We calculated band gap and electron affinity for 11 films that contain chlorine. The runs used PBE in Quantum ESPRESSO. Results are in the table. The crystal structures were relaxed beforehand with PBEsol.

| crystal | crystal structure | film | band gap (eV) | electron affinity (eV) |
|---|---|---|---|---|
| NaCl(001) | rock salt | 14.0 Å | 5.105 | 1.6 |
| CuCl(11-20) | wurtzite | 7.4 Å | 1.400 | 3.9 |
| Na2HCl(11-20) | – | 7 Å, Cl at the surface | 3.328 | 1.5 |
| Na4H2ICl(11-20) | – | 7 Å, I at the surface | 3.322 | 2.0 |
| LiCl(001) | rock salt | 15.4 Å | 5.942 | 1.1 |
| Na4H2BrCl(11-20) | – | 7 Å, Br at the surface | 3.330 | 1.7 |
| Si3Cl(111) | – | 9 Å, H-capped, Cl at the surface | 0.928 | 4.8 |
| CsCl(001) | rock salt | 6.9 Å | 4.698 | 1.1 |
| Cu2BrCl(010) | Pmc2_1 | 19.9 Å | 0.857 | 4.1 |
| LiAgCl2(10-10) | R-3m | 5.4 Å | 2.565 | 3.4 |
| NaClO3(001) | P2_1/m | 18.7 Å | 5.068 | 1.7 |

Sorting by electron affinity roughly reverses the order by band gap. A larger electron affinity mostly means a smaller band gap. The trend fails for NaClO3(001) and Na2HCl(11-20). Of the two, NaClO3(001) has the larger electron affinity, at 1.7 eV against 1.5 eV. Yet its band gap of 5.068 eV is larger than the 3.328 eV of Na2HCl(11-20). NaCl(001) and CsCl(001) are another exception. NaCl(001) has the larger electron affinity (1.6 eV against 1.1 eV), but its band gap is larger (5.105 eV against 4.698 eV). Mean electron affinity: 1.7 eV for the 5 crystals that contain sodium, 3.1 eV for the rest.